Crystals of space group Pmn2_1: minimum optical phonon frequency and band gap

Here are minimum optical phonon frequency and band gap for 7 crystals of space group Pmn2_1. None of these are measured. They were calculated with PBE in VASP.

```
crystal   min. optical phonon at Γ (cm⁻¹)  band gap (eV)
HgCdTe2                             21.55           0.00
Mo2AsP                             135.08           0.00
Ga2PCl                             −59.41           0.27
LiAgF2                              14.34           1.24
In2AsN                              38.93           0.00
NiPdSiGe                            93.97           0.00
ScNbB2                             167.88           0.00
```

ScNbB2 has the highest minimum optical phonon frequency, at 167.88 cm⁻¹. Ga2PCl has the lowest, at −59.41 cm⁻¹. There is a tendency here. A higher minimum optical phonon frequency mostly means a smaller band gap. Compare LiAgF2 with Ga2PCl. LiAgF2 has the higher minimum optical phonon frequency: 14.34 cm⁻¹ against −59.41 cm⁻¹. Its band gap is larger, though: 1.24 eV against 0.27 eV. The table lists phonon frequencies. Negative numbers here mark imaginary frequencies. These show that the structure is unstable in this form.